## Computed refractive index and density for crystals that contain aluminium

For 8 crystals that contain aluminium, the refractive index and density were calculated with r2SCAN. The calculations were performed with the unnamed code, and the results are collected in the table.

```
crystal             long-wavelength refractive index  density (g/cm³)
Mg2AlAuTe4 (I-42m)                              2.65            5.106
MgZnAlCuTe4 (I-4)                               2.70            4.905
ScAl2InO6 (Cm)                                  1.93            4.839
Al3InN4 (P-43m)                                 2.21            4.518
Al2InAsP2 (Imm2)                                2.90            3.691
NaAlO2 (R-3m)                                   1.67            3.625
AlBN2 (Pmc2_1)                                  2.12            3.397
Al5GaP6 (Pmm2)                                  2.76            2.634
```

For the crystals in the table, the refractive index gives no clear indication of the density. The density is highest for Mg2AlAuTe4 (5.106 g/cm³) and lowest for Al5GaP6 (2.634 g/cm³).